Crystals of space group Cmmm: volume per atom and density

Using PBE as implemented in VASP, the volume per atom and density of 13 crystals of space group Cmmm were calculated. The results are shown below. The mean atomic mass is included for comparison. It follows from the formula and was not calculated.

```json
[
  {"crystal": "BF", "volume per atom (Å³)": 7.7, "mean atomic mass (u)": 14.90, "density (g/cm³)": 3.2},
  {"crystal": "Si5P", "volume per atom (Å³)": 17.8, "mean atomic mass (u)": 28.57, "density (g/cm³)": 2.7},
  {"crystal": "CrGaO4", "volume per atom (Å³)": 9.9, "mean atomic mass (u)": 30.95, "density (g/cm³)": 5.2},
  {"crystal": "ZrB2", "volume per atom (Å³)": 14.6, "mean atomic mass (u)": 37.61, "density (g/cm³)": 4.3},
  {"crystal": "CdH2", "volume per atom (Å³)": 19.6, "mean atomic mass (u)": 38.14, "density (g/cm³)": 3.2},
  {"crystal": "BaO3", "volume per atom (Å³)": 21.9, "mean atomic mass (u)": 46.33, "density (g/cm³)": 3.5},
  {"crystal": "Co2Si", "volume per atom (Å³)": 15.0, "mean atomic mass (u)": 48.65, "density (g/cm³)": 5.4},
  {"crystal": "Ga3B2As", "volume per atom (Å³)": 15.2, "mean atomic mass (u)": 50.95, "density (g/cm³)": 5.6},
  {"crystal": "ScTiSe3", "volume per atom (Å³)": 29.2, "mean atomic mass (u)": 65.95, "density (g/cm³)": 3.8},
  {"crystal": "Ni3Mo2Si", "volume per atom (Å³)": 14.5, "mean atomic mass (u)": 66.01, "density (g/cm³)": 7.6},
  {"crystal": "Sn2TeO2", "volume per atom (Å³)": 23.8, "mean atomic mass (u)": 79.40, "density (g/cm³)": 5.5},
  {"crystal": "Rh", "volume per atom (Å³)": 16.5, "mean atomic mass (u)": 102.91, "density (g/cm³)": 10.4},
  {"crystal": "Bi3F", "volume per atom (Å³)": 26.2, "mean atomic mass (u)": 161.48, "density (g/cm³)": 10.2}
]
```

The density ranges from 2.7 g/cm³ for Si5P to 10.4 g/cm³ for Rh. In general, the mean atomic mass tends to be higher where the density is higher, though not in every case. For CrGaO4 (density 5.2 g/cm³, mean atomic mass 30.95 u) and BaO3 (density 3.5 g/cm³, mean atomic mass 46.33 u), the tendency fails: the higher density belongs to CrGaO4, yet its mean atomic mass is lower. Although its atoms are heavier, BaO3 is the less dense of the two because they take up more room, 21.9 Å³ per atom against 9.9 Å³ for CrGaO4. Density is the mean atomic mass divided by the volume per atom, so the larger volume accounts for the result.